Below are the formation energy, shear modulus and Poisson's ratio of 10 crystals that contain silicon. All values come from PBEsol calculations run in the unnamed plane-wave code.

```
crystal     structure  formation energy (eV/atom)  shear modulus (GPa)  Poisson's ratio
V2Si3Ge          Amm2                     -0.4291                132.9            0.197
PtIrSi2        Pmc2_1                     -0.7906                102.3            0.297
Si5C7              C2                      0.2994                175.7            0.187
Si7C               Pm                      0.1601                 64.8            0.245
VPtSi    half-Heusler                     -0.3737                 45.1            0.385
SiSn         wurtzite                      0.1517                 37.3            0.248
TaW2Si6          Fmmm                     -0.4678                173.6            0.185
W2SiGe3          Amm2                     -0.1174                159.4            0.187
La2AlSi          Amm2                     -0.5844                 22.3            0.327
ZrSi2            Cmcm                     -0.7618                102.7            0.197
```

Crystals with a higher shear modulus tend to have a lower Poisson's ratio, though not in every case. One exception is PtIrSi2 compared with Si7C: PtIrSi2 has the higher shear modulus of the two (102.3 GPa against 64.8 GPa), yet its Poisson's ratio is higher (0.297 against 0.245). The shear modulus is highest for Si5C7 (175.7 GPa) and lowest for La2AlSi (22.3 GPa).